Table of gap between filled and empty levels and substitution energy for bismuth-doped crystals that contain arsenic

The gap between filled and empty levels and substitution energy in this table come from PBEsol calculations in GPAW 26.7.0 and cover 11 bismuth-doped crystals that contain arsenic.

| crystal | crystal structure | defect | gap between filled and empty levels (eV) | substitution energy (eV) |
|---|---|---|---|---|
| As | R-3m | Bi-doped, cell of 32 atoms | 0.00 | 0.339 |
| As4Te3S3 | – | Bi-doped, sheet, cell of 20 atoms | 0.00 | 0.899 |
| CdSnAs2 | I-42d | Bi-doped, cell of 32 atoms | 0.00 | 1.054 |
| As3P | R-3m | Bi-doped, cell of 32 atoms | 0.00 | 0.358 |
| Al2Ga4SbAs5 | Pm | Bi-doped, cell of 48 atoms | 0.03 | 0.596 |
| GaAs | zinc blende | Bi-doped, cell of 32 atoms | 0.16 | 1.009 |
| B5Sb2AsP2 | R3m | Bi-doped, cell of 30 atoms | 0.26 | 1.215 |
| Ga3AlAs4 | P3m1 | Bi-doped, cell of 32 atoms | 0.26 | 1.130 |
| AlB2Sb2As | P3m1 | Bi-doped, cell of 24 atoms | 0.49 | 0.782 |
| AlGa2As3 | Imm2 | Bi-doped, +0.75% biaxial strain in the (001) plane, cell of 30 atoms | 0.65 | 1.084 |
| Al2AsP | R3m | Bi-doped, cell of 52 atoms | 1.10 | 1.602 |

- Where the substitution energy is higher, the gap between filled and empty levels is usually larger too.
- One case against the trend: for Bi-doped CdSnAs2 the substitution energy is 1.054 eV and the gap between filled and empty levels is 0.00 eV, for Bi-doped AlB2Sb2As the substitution energy is 0.782 eV and the gap between filled and empty levels is 0.49 eV. The higher substitution energy here comes with the smaller gap between filled and empty levels.
- A further case is Bi-doped As4Te3S3 compared with Bi-doped Al2Ga4SbAs5. Its substitution energy is higher (0.899 eV versus 0.596 eV), and still the gap between filled and empty levels comes out smaller for Bi-doped As4Te3S3, at 0.00 eV against 0.03 eV for Bi-doped Al2Ga4SbAs5.

I treat the defects as neutral, with energies given for atoms exchanged with the pure elements.